Computed longitudinal speed of sound, formation energy and shear modulus, crystals that contain copper

For 14 crystals that contain copper, longitudinal speed of sound, formation energy and shear modulus were calculated with MACE-MPA-0, using MACE 0.3.16. The results are collected below. Unlike the other values, the mean atomic mass comes directly from the formula.

| crystal | longitudinal speed of sound (km/s) | formation energy (eV/atom) | shear modulus (GPa) | mean atomic mass (u) |
|---|---|---|---|---|
| NaLi3Cu4O4 (Imm2) | 4.964 | -1.198 | 28 | 30.2 |
| MgCdCu4Si2Se8 (Pm) | 4.131 | -0.469 | 20 | 67.4 |
| Al2Ni3Cu (P-6m2) | 5.954 | -0.412 | 63 | 48.9 |
| Ti2MnAl2FeCu2 (P-4m2) | 5.803 | -0.275 | 61 | 48.4 |
| YZn2Cu (Heusler) | 3.714 | -0.229 | 13 | 70.8 |
| MgCu4P2 (P4_2/mnm) | 5.037 | -0.214 | 33 | 48.6 |
| In3Ni2Cu (Cmmm) | 4.209 | -0.132 | 42 | 87.6 |
| Cu3Sn (P6_3/mmc) | 4.123 | 0.006 | 34 | 77.3 |
| NiCu4AgSn2 (Pm) | 4.056 | 0.011 | 33 | 82.3 |
| Cu3AgAu2Sn2 (Amm2) | 3.073 | 0.019 | 15 | 116.2 |
| V7Cu (Im-3m) | 5.903 | 0.044 | 50 | 52.5 |
| Co3Cu (P-6m2) | 5.573 | 0.057 | 76 | 60.1 |
| FeCu3 (Cu3Au type) | 4.872 | 0.190 | 49 | 61.6 |
| Cu2Ru (Immm) | 5.207 | 0.305 | 57 | 76.1 |

Crystals with higher longitudinal speeds of sound mostly have higher shear moduli as well. Compare NaLi3Cu4O4 and Cu3Sn. With 4.964 km/s, the longitudinal speed of sound of NaLi3Cu4O4 is higher than the 4.123 km/s of Cu3Sn, yet its shear modulus, 28 GPa, is lower than 34 GPa. A mean shear modulus of 27 GPa holds for the 3 crystals that contain tin. The rest average 45 GPa.